## Degree of spin polarisation near the Fermi level, density of states near the Fermi level and maximum atomic spin moment of crystals that contain gallium

We calculated the degree of spin polarisation near the Fermi level, density of states near the Fermi level and maximum atomic spin moment of 13 crystals that contain gallium with PBE in GPAW, and the results are listed below.

| crystal | structure | degree of spin polarisation (%) | DOS within 0.2 eV of the Fermi level (states/eV per atom) | max. spin moment of an atom (μB) |
|---|---|---|---|---|
| Mn2GaAg4Si | R-3m | 14 | 0.33 | 3.78 |
| MnGaCu2Se4 | I-4 | 99 | 0.34 | 3.84 |
| Mn2GaAg4Pb | R-3m | 21 | 0.36 | 3.87 |
| Mn4AlGaB4 | C2/m | 36 | 0.54 | 0.45 |
| GaFe3 | P6_3/mmc | 29 | 0.60 | 2.25 |
| Mn6AlGaC2 | P4/mmm | 40 | 0.73 | 1.60 |
| TiCr2Ga6 | C222 | 37 | 0.85 | 2.57 |
| TiGa2 | P6/mmm | 37 | 0.86 | 0.30 |
| Mn3GaFe3Bi | P-6m2 | 13 | 0.86 | 2.03 |
| GaNi3 | Cu3Au type | 48 | 0.89 | 0.30 |
| GaFe2Ag4Si | R-3m | 71 | 0.98 | 2.83 |
| GaCo4Bi | P-6m2 | 59 | 1.62 | 1.35 |
| V6GaPb | Pm-3 | 27 | 1.63 | 0.23 |

- Of all the crystals in the table, Mn2GaAg4Pb has the largest maximum atomic spin moment at 3.87 μB, while V6GaPb has the smallest maximum atomic spin moment at 0.23 μB.
- On the whole, crystals with a higher density of states near the Fermi level have a smaller maximum atomic spin moment, though not every pair follows this.
- Not all crystals follow this pattern. The density of states near the Fermi level is higher for GaFe2Ag4Si (0.98 states/eV per atom) than for Mn4AlGaB4 (0.54 states/eV per atom), whereas the maximum atomic spin moment of GaFe2Ag4Si (2.83 μB) is larger than that of Mn4AlGaB4 (0.45 μB).
- If we split the table, the 3 crystals that contain silver come to a mean maximum atomic spin moment of 3.49 μB, against 1.49 μB for all others.
- The density of states near the Fermi level of TiCr2Ga6, 0.85 states/eV per atom, is very close to that of TiGa2, 0.86 states/eV per atom. Their maximum atomic spin moment is not: 2.57 μB for TiCr2Ga6 and 0.30 μB for TiGa2.